Listed here are 9 crystals of four elements together with their band gaps, which were computed with HSE06@PBE using GPAW. The crystal structures used here had been relaxed beforehand with r2SCAN. The column of mean atomic masses is taken from the formulas and does not come from the calculations.

| crystal | structure | band gap (eV) | mean atomic mass (u) |
|---|---|---|---|
| Cs2Pd2PtSe4 | Fmmm | 1.825 | 110.0 |
| Mg3ZnCd2Te6 | Cm | 2.086 | 94.1 |
| Tl2SnPbF6 | P4/mmm | 1.480 | 84.9 |
| KHf2BiO6 | Fm-3m | 2.417 | 70.1 |
| BaSrHf2O6 | P4/mmm | 5.448 | 67.8 |
| BeCd2SeS2 | P3m1 | 1.784 | 62.8 |
| TaNbAg2O6 | C2 | 3.147 | 58.6 |
| LuYAl2O6 | P-3m1 | 5.426 | 41.4 |
| Rb2KAsF6 | Fm-3m | 5.955 | 39.9 |

There is a general tendency for the mean atomic mass to be lower in crystals whose band gap is larger. Cs2Pd2PtSe4 and Tl2SnPbF6 go against this: Cs2Pd2PtSe4 has the larger band gap of the two (1.825 eV against 1.480 eV), yet its mean atomic mass is higher (110.0 u against 84.9 u). A further exception concerns Mg3ZnCd2Te6 and BeCd2SeS2: Mg3ZnCd2Te6 has the larger band gap of the two, 2.086 eV against 1.784 eV, yet its mean atomic mass is higher than that of BeCd2SeS2, with 94.1 u compared with 62.8 u.